The table lists the density of states near the Fermi level, degree of spin polarisation near the Fermi level and maximum atomic spin moment of 12 crystals of space group P-4m2, calculated with PBE in CP2K. These calculations were performed on structures that had already been relaxed at the PBEsol level.

| crystal | DOS within 0.2 eV of the Fermi level (states/eV per atom) | degree of spin polarisation (%) | max. spin moment of an atom (μB) |
|---|---|---|---|
| Mn2AgAuAs2 | 0.427 | 8 | 4.1 |
| MnCo2Ni4Ru | 1.094 | 3 | 3.4 |
| Mn2Au3Rh3 | 0.963 | 31 | 4.1 |
| HfVS4 | 0.543 | 81 | 1.7 |
| ZnCuO2 | 0.357 | 97 | 0.6 |
| KMnCuN2 | 0.375 | 84 | 3.3 |
| Mn2CuAgAs2 | 0.559 | 28 | 3.8 |
| KCrCuN2 | 0.301 | 97 | 2.4 |
| Mn2Au3Ir3 | 0.823 | 40 | 4.1 |
| KVCuN2 | 0.325 | 69 | 1.2 |
| MnFeCo2Ni4 | 0.889 | 22 | 3.3 |
| NbVO4 | 0.215 | 79 | 1.9 |

In general, a higher density of states near the Fermi level goes with a lower degree of spin polarisation near the Fermi level in this table, although the relation does not hold for every pair. One deviation is found for Mn2Au3Rh3 and Mn2AgAuAs2. The density of states near the Fermi level is 0.963 states/eV per atom for Mn2Au3Rh3 and 0.427 states/eV per atom for Mn2AgAuAs2, while the degree of spin polarisation near the Fermi level is 31 % and 8 %, so the degree of spin polarisation near the Fermi level of Mn2Au3Rh3 is higher despite its higher density of states near the Fermi level. The 7 crystals that contain manganese have a mean degree of spin polarisation near the Fermi level of 31 %, the remaining ones a mean of 85 %.